### Point defects in crystals that contain germanium: change in volume per atom, density of states near the Fermi level and substitution energy

Listed: change in volume per atom, density of states near the Fermi level and substitution energy of 15 point defects in crystals that contain germanium. All values were calculated with PBEsol in the unnamed plane-wave code.

```
crystal	crystal structure	defect	change in volume (%)	DOS within 0.4 eV of the Fermi level (states/eV per atom)	substitution energy (eV)
Ge	diamond	Na-doped, cell of 32 atoms	2.41	0.198	2.7
ZrTiSi2Ge2	C2	Cu-doped, cell of 36 atoms	0.25	0.433	1.4
Cu2GeS3	Imm2	Bi-doped, cell of 30 atoms	2.66	0.279	0.7
Ti2SiGe	C2/m	Sb-doped, cell of 28 atoms	3.13	0.658	0.6
Ge2Sn3	R-3m	As-doped, cell of 30 atoms	0.56	0.226	0.2
Ti4Si3Ge	Fmmm	Zr-doped, cell of 32 atoms	1.52	0.608	0.1
Zn3Pt3Ge2	Pm	In-doped, cell of 32 atoms	1.97	0.307	0.0
SiGe4Sn5	R3m	Ga-doped, cell of 30 atoms	-1.76	0.110	-0.2
Ti2Si3Ge	P2	As-doped, cell of 36 atoms	-0.09	0.338	-0.3
CaAu2Ge2	I4/mmm	Al-doped, cell of 25 atoms	-0.15	0.340	-0.3
Pd2Ge	P-62m	Si-doped, cell of 27 atoms	-0.38	0.233	-0.5
Co3NiSi3Ge	R3	Ga-doped, cell of 32 atoms	-0.07	0.327	-0.5
Co3PdSi3Ge	R3	Zn-doped, cell of 32 atoms	-0.33	0.328	-0.5
Ti3Co3SiGe2	P-6	As-doped, cell of 27 atoms	-0.18	0.767	-0.5
Pd2SiGe	Pmc2_1	Al-doped, cell of 32 atoms	0.22	0.263	-0.6
```

The substitution energy of Na-doped Ge, 2.7 eV, is the highest substitution energy in the table. At the other end stands Al-doped Pd2SiGe with −0.6 eV. As a rule, the substitution energy rises with the change in volume per atom in this table. An exception is Al-doped Pd2SiGe: its change in volume per atom is larger than that of Ga-doped SiGe4Sn5 (0.22 % against −1.76 %), yet its substitution energy is lower (−0.6 eV against −0.2 eV). Mean substitution energy: −0.5 eV for the 3 crystals that contain palladium, 0.3 eV for all others. All defects were taken as neutral. Their energies refer to atoms exchanged with the pure elements.